**Young's modulus, mean nearest-neighbour distance, Debye temperature and elastic constant C13 of crystals of space group P3m1**

Each row of the table is one of 9 crystals of space group P3m1, and the columns give the Young's modulus, mean nearest-neighbour distance, Debye temperature and elastic constant C13. All values come from calculations with PBEsol, run in VASP.

| crystal | Young's modulus (GPa) | mean nearest-neighbour distance (Å) | elastic Debye temperature (K) | C13 (GPa) |
|---|---|---|---|---|
| ScAl5N6 | 227.3 | 1.9083 | 768.13 | 114.5 |
| TiCrN | 337.2 | 1.9748 | 715.51 | 119.8 |
| AlGa3P2N2 | 152.5 | 2.0487 | 490.28 | 60.5 |
| Al2GaAsP2 | 114.7 | 2.3797 | 436.74 | 41.7 |
| Zn2CdSe3 | 60.0 | 2.4690 | 233.87 | 39.2 |
| MgCdSe2 | 39.6 | 2.5916 | 200.17 | 36.2 |
| Hg4Se3S | 39.0 | 2.6184 | 147.83 | 37.9 |
| In3NiCu | 110.0 | 2.6235 | 280.55 | 55.6 |
| Cd5HgTe6 | 37.1 | 2.8125 | 153.70 | 27.7 |

The Young's modulus ranges from 37.1 GPa for Cd5HgTe6 to 337.2 GPa for TiCrN. Looking at the Young's modulus and the Debye temperature side by side, the two tend to rise together. TiCrN and ScAl5N6 go against this tendency. The Young's modulus of TiCrN (337.2 GPa) is higher than that of ScAl5N6 (227.3 GPa), yet its Debye temperature (715.51 K) is lower than the Debye temperature of ScAl5N6 (768.13 K). Among the crystals, 3 contain nitrogen. Their mean Young's modulus is 239.0 GPa, compared with 66.7 GPa for the others.